Crystals that contain fluorine and their density, minimum direct gap and volume per atom

For 13 crystals that contain fluorine we compute the density, minimum direct gap and volume per atom with r2SCAN+D3(BJ), using VASP, and collect the results in the table below. The column of mean atomic masses follows from the formulas and owes nothing to the calculations.

| crystal | density (g/cm³) | mean atomic mass (u) | minimum direct gap (eV) | volume per atom (Å³) |
|---|---|---|---|---|
| CsNaF2 (R-3m) | 4.3 | 48.47 | 6.33 | 18.557 |
| AuAsF4 (Cmmm) | 6.0 | 57.98 | 1.42 | 16.021 |
| SnF4 (I4/mmm) | 5.1 | 38.94 | 4.26 | 12.772 |
| KNaF2 (R-3m) | 2.8 | 25.02 | 7.11 | 14.861 |
| CuF2 (Pbca) | 5.3 | 33.85 | 1.66 | 10.695 |
| MgAu2F12 (P-4m2) | 4.8 | 43.08 | 1.74 | 15.023 |
| RbNaF2 (R-3m) | 3.7 | 36.61 | 6.68 | 16.409 |
| TiCl2F2 (Cmmm) | 2.3 | 31.35 | 1.61 | 22.459 |
| SrBiS2F (P4/nmm) | 5.6 | 75.94 | 1.02 | 22.577 |
| Li2MgCdF6 (P4/mmm) | 3.1 | 26.46 | 5.81 | 14.184 |
| HgF (I4/mmm) | 10.1 | 109.79 | 2.72 | 18.031 |
| ScNbF8 (Amm2) | 4.1 | 28.98 | 4.64 | 11.694 |
| CaPbF4 (P4/nmm) | 5.9 | 53.88 | 4.71 | 15.110 |

HgF shows the highest density in the table (10.1 g/cm³), while TiCl2F2 shows the lowest (2.3 g/cm³). Crystals with a higher density mostly have a higher mean atomic mass as well. Compare CuF2 with CsNaF2. The density of CuF2 is higher (5.3 g/cm³ against 4.3 g/cm³), while its mean atomic mass is lower (33.85 u against 48.47 u). Density equals mean atomic mass over volume per atom. The atoms of CsNaF2 are heavier than those of CuF2, but the volume per atom, 18.557 Å³ against 10.695 Å³, is larger still in proportion, and so CsNaF2 is the less dense crystal. In the series KNaF2 2.8 g/cm³, RbNaF2 3.7 g/cm³, CsNaF2 4.3 g/cm³, one element descends its group and the density climbs with every substitution.